Below are 10 crystals of space group R-3m with their linear thermal expansion coefficient at 300 K, longitudinal speed of sound, entropy at 298 K and density, calculated with PBEsol using VASP.

```
crystal    linear thermal expansion at 300 K (×10⁻⁶/K)  longitudinal speed of sound (km/s)  entropy at 298 K (J/(K·mol of atoms))  density (g/cm³)
KYTe2                                            17.95                                3.43                                  44.01              4.6
KYSe2                                            16.45                                4.16                                  38.57              4.2
KYS2                                             14.98                                5.23                                  31.69              3.2
ScGaIn2N4                                        11.63                                6.82                                  21.47              7.3
Lu2YB6                                            6.01                                7.08                                  16.21              8.3
ZrTa2B6                                           5.33                                7.66                                  13.97             10.2
LuY2B6                                            5.98                                7.73                                  15.73              6.7
Y2ScAlN4                                          9.46                                8.09                                  17.96              5.3
ZrTi2B6                                           4.72                               10.73                                  10.11              5.2
ScTi2B6                                           4.97                               11.59                                   9.62              4.3
```

The highest longitudinal speed of sound belongs to ScTi2B6 (11.59 km/s), the lowest longitudinal speed of sound to KYTe2 (3.43 km/s). On the whole, the entropy at 298 K drops as the longitudinal speed of sound rises, though not in every case. The tendency does not hold for Y2ScAlN4 and ZrTa2B6. With 8.09 km/s, Y2ScAlN4 has a higher longitudinal speed of sound than ZrTa2B6 (7.66 km/s), while its entropy at 298 K, 17.96 J/(K·mol of atoms), is higher than that of ZrTa2B6 (13.97 J/(K·mol of atoms)). The mean longitudinal speed of sound is 4.27 km/s among the 3 crystals that contain potassium and 8.53 km/s among the others. Swapping one element for the next one down its group lowers the longitudinal speed of sound each time: KYS2 5.23 km/s, KYSe2 4.16 km/s, KYTe2 3.43 km/s.